### Results for point defects in crystals that contain lead: distance to the site's neighbours and change in volume per atom

For 14 point defects in crystals that contain lead, the distance to the site's neighbours and change in volume per atom were calculated with PBE in Quantum ESPRESSO 7.5 and are given below.

| crystal | crystal structure | defect | mean distance to neighbours (Å) | change in volume (%) |
|---|---|---|---|---|
| PbSe | rock salt | 25% Bi | 3.10 | -0.6 |
| SnPb2O4 | P4_2/mbc | Al-doped, cell of 28 atoms | 1.98 | -4.0 |
| Pb2SeS | Pm | 25% As | 3.00 | -2.2 |
| Sr2GaIn2Pb | P3m1 | Au-doped, cell of 24 atoms | 2.90 | -3.6 |
| SiPbO3 | cubic perovskite | N-doped, cell of 40 atoms | 1.88 | 0.0 |
| ScNbPb2O6 | Amm2 | 16.7% N | 2.22 | 1.2 |
| RbPb2PBr2 | P-6m2 | 12.5% Se | 3.27 | -0.3 |
| Ba2TiPbO6 | Fm-3m | 16.7% N | 2.12 | 2.1 |
| Li2MgPbP2O8 | P-3 | 12.5% N | 1.66 | 2.2 |
| BaZr2PbO6 | Pmm2 | 8.33% F | 2.24 | 0.6 |
| Pb2TeS | R-3m | 25% As | 3.09 | -3.2 |
| CaTa2PbO6 | I-42m | 16.7% N | 1.99 | -0.7 |
| PbTiO3 | P4mm | 16.7% N, +0.5% biaxial strain in the (001) plane | 1.86 | -2.4 |
| PbS | rock salt | In-doped, cell of 32 atoms | 2.94 | -0.9 |

Sorting by distance to the site's neighbours leaves the change in volume per atom without a recognizable pattern. In the table, Al-doped SnPb2O4 has the smallest change in volume per atom, -4.0 %, and Li2MgPbP2O8 with 12.5% N the largest, 2.2 %.